Below are 16 crystals of four elements. Their Poisson's ratio, elastic constant C13 and shear modulus come from PET-OMAD-S calculations carried out in UPET 0.3.1. Unlike the other columns, the mean atomic mass comes directly from the formula, not from the calculations.

```
crystal,Poisson's ratio,mean atomic mass (u),C13 (GPa),shear modulus (GPa)
Ga2BSbAs2 (P3m1),0.25,70.31,36.14,43.64
ZnGaInSe4 (I-4),0.26,80.83,26.18,21.64
ZrHfTiN3 (P3m1),0.26,59.93,184.82,142.09
Nb2VCN2 (I4mm),0.27,46.13,118.47,152.22
ZnAl4As4S (R3m),0.28,50.51,36.42,35.28
GaAuSiSe4 (I-4),0.29,87.24,34.82,19.58
GaAgSiSe4 (I-4),0.29,74.51,32.20,17.51
Mg4SiSn3N8 (R3m),0.29,37.09,62.97,62.87
Pb4Te2SeS (P4/mmm),0.30,149.38,7.28,21.88
Cs2AgSbI6 (P4/mmm),0.30,125.69,9.77,8.96
In4B2Sb3P3 (P3m1),0.31,78.26,39.83,28.02
BSbAsP (R3m),0.32,59.62,10.96,27.09
Mg2Zn2CdTe5 (I-4m2),0.33,92.98,33.71,15.60
Li4Ag2PbBi (R3m),0.34,82.46,19.17,15.05
CdSnBiAs (R3m),0.36,128.76,19.56,11.93
Cd8Te3SeS4 (P3m1),0.38,93.08,36.38,12.67
```

The elastic constant C13 ranges from 7.28 GPa for Pb4Te2SeS to 184.82 GPa for ZrHfTiN3. A higher elastic constant C13 tends to go with a higher shear modulus in this table. The tendency does not hold for Cd8Te3SeS4 and BSbAsP. Although Cd8Te3SeS4 has the higher elastic constant C13, 36.38 GPa compared with 10.96 GPa, its shear modulus of 12.67 GPa is lower than the 27.09 GPa of BSbAsP. Of the crystals listed, 3 contain nitrogen. Their mean elastic constant C13 is 122.09 GPa, compared with 26.34 GPa for the others.